# Data set: point defects in crystals that contain magnesium and their change in volume per atom and maximum gap near the Fermi level

The change in volume per atom and maximum gap near the Fermi level of 18 point defects in crystals that contain magnesium are given below. These values come from calculations with PBEsol in VASP.

```
crystal     crystal structure                                               defect  change in volume (%)  max. gap near the Fermi level (eV)
Mg2Zn2Se3S               P3m1                            N-doped, cell of 32 atoms                −3.220                               1.790
MgZnSiO4                 Imma                           Li-doped, cell of 28 atoms                −1.134                               3.615
MgSe                 wurtzite                                              6.25% S                −0.928                               2.555
Mg2VBr6                 P-31m                                             5.56% Se                −0.626                               0.589
Mg2SiSnN4                 I-4                           Zn-doped, cell of 32 atoms                −0.541                               1.957
BaMg2Bi2                P-3m1                                             8.33% Sn                −0.340                               0.547
Mg3ZnO4                    Cm  16.7% Al, −1.5% biaxial strain in the (11-20) plane                −0.174                               1.495
MgZn3Te4                 Amm2   12.5% Sb, −0.75% biaxial strain in the (001) plane                 0.004                               0.882
Na2MgSe2                 Ibam                           As-doped, cell of 30 atoms                 0.356                               1.330
MgZnTe2                 P-4m2                           Ag-doped, cell of 32 atoms                 0.474                               1.462
MgO                 rock salt                           Al-doped, cell of 54 atoms                 1.095                               4.406
Mg2C3                    Pnnm                                              16.7% O                 1.113                               0.792
MgZnSi2N4                  Pc                            O-doped, cell of 32 atoms                 1.311                               2.986
Mg3ZnF8                  C2/m                                             8.33% Na                 1.460                               5.758
MgSiAs2                 I-42d                           Sn-doped, cell of 32 atoms                 2.079                               1.115
Mg2TiO4                spinel                                             12.5% Cl                 8.649                               2.897
Mg2ZnO3                 P-3m1                           Bi-doped, cell of 24 atoms                 8.808                               2.147
Mg5Zn2O7                 R-3m                                               20% Al                10.408                               1.937
```

Of all the crystals, Mg5Zn2O7 with 20% Al has the largest change in volume per atom, with 10.408 %. At the other end stands N-doped Mg2Zn2Se3S, with −3.220 %. We look for a trend between the change in volume per atom and the maximum gap near the Fermi level. This table shows none. Consider only the 6 crystals that contain oxygen. Their mean change in volume per atom comes to 4.609 %. The remaining crystals give a mean of 0.095 %.